Calculated lattice parameter c, mean nearest-neighbour distance and lattice parameter b of crystals of space group P-1 that contain bromine

Calculations with PET-OMat-S+D3(BJ) in UPET 0.3.1 give the lattice parameter c, mean nearest-neighbour distance and lattice parameter b listed below for 8 crystals of space group P-1 that contain bromine. Not all of the crystals considered here are necessarily accessible, since calculations of this kind do not decide that, and some exist only on paper.

```
crystal       c (Å)  mean nearest-neighbour distance (Å)  b (Å)
H2C9S2Br2N2  10.282                                 1.40   8.08
NbSeSBr2      7.304                                 2.47   6.62
NbSe2Br2      7.286                                 2.55   6.71
Re3Te2Se2Br   9.446                                 2.57   6.86
MgZnBr3Cl     7.457                                 2.58   7.45
Cd3Br4Cl2     6.847                                 2.72   6.84
RbIn2AgBr8    7.491                                 2.73   7.37
MoTe4Br       7.633                                 2.76   7.64
```

The lattice parameter b ranges from 6.62 Å for NbSeSBr2 to 8.08 Å for H2C9S2Br2N2. Crystals with a larger lattice parameter c tend to have a larger lattice parameter b as well. An exception is found in NbSeSBr2 and Cd3Br4Cl2: although the lattice parameter c of NbSeSBr2 is larger (7.304 Å against 6.847 Å), its lattice parameter b is smaller than that of Cd3Br4Cl2 (6.62 Å against 6.84 Å). The tendency is also not followed by Re3Te2Se2Br relative to MgZnBr3Cl. At 9.446 Å, the lattice parameter c of Re3Te2Se2Br is larger than that of MgZnBr3Cl (7.457 Å), whereas the lattice parameter b of Re3Te2Se2Br, at 6.86 Å, is smaller than that of MgZnBr3Cl, at 7.45 Å. Among the crystals listed, 3 contain selenium. Their mean lattice parameter b is 6.73 Å, compared with 7.48 Å for the rest.